### Crystals that contain silicon compared by density and mean nearest-neighbour distance

Below are calculated values of density and mean nearest-neighbour distance for 12 crystals that contain silicon. The calculations used rigid-ion Morse in LAMMPS. The mean atomic mass needs no calculation. The formula fixes it.

| crystal | density (g/cm³) | mean atomic mass (u) | mean nearest-neighbour distance (Å) |
|---|---|---|---|
| SiO2 (P6_222) | 2.4 | 20 | 1.60 |
| SiGeO4 (Pmma) | 2.4 | 27 | 1.64 |
| Al2SiO5 (Pnnm) | 3.2 | 20 | 1.68 |
| MgSiO3 (P2_1/c) | 3.1 | 20 | 1.68 |
| Ca2ZnCoSi4O12 (C2) | 3.8 | 25 | 1.71 |
| SnSiO4 (P321) | 2.9 | 35 | 1.73 |
| SiGe3O8 (P2) | 5.7 | 31 | 1.80 |
| Si6GeSnO16 (Immm) | 4.8 | 26 | 1.82 |
| TiSi3O8 (C2/m) | 4.1 | 22 | 1.83 |
| Mg2SiO4 (I4/mmm) | 3.5 | 20 | 1.84 |
| ZrSiGe2O8 (P-1) | 5.5 | 33 | 1.85 |
| Zr3SiO8 (R-3m) | 5.5 | 36 | 1.92 |

- Sorting by density roughly sorts by mean nearest-neighbour distance in the same direction. The match is not exact.
- SiGe3O8 has a higher density than Mg2SiO4, at 5.7 g/cm³ against 3.5 g/cm³. Yet its mean nearest-neighbour distance is smaller, at 1.80 Å against 1.84 Å.
- Likewise, Al2SiO5 has a higher density than SnSiO4, at 3.2 g/cm³ compared with 2.9 g/cm³. Its mean nearest-neighbour distance of 1.68 Å is nevertheless smaller than the 1.73 Å of SnSiO4.
- The largest mean nearest-neighbour distance here is 1.92 Å, for Zr3SiO8. The smallest is 1.60 Å, for SiO2.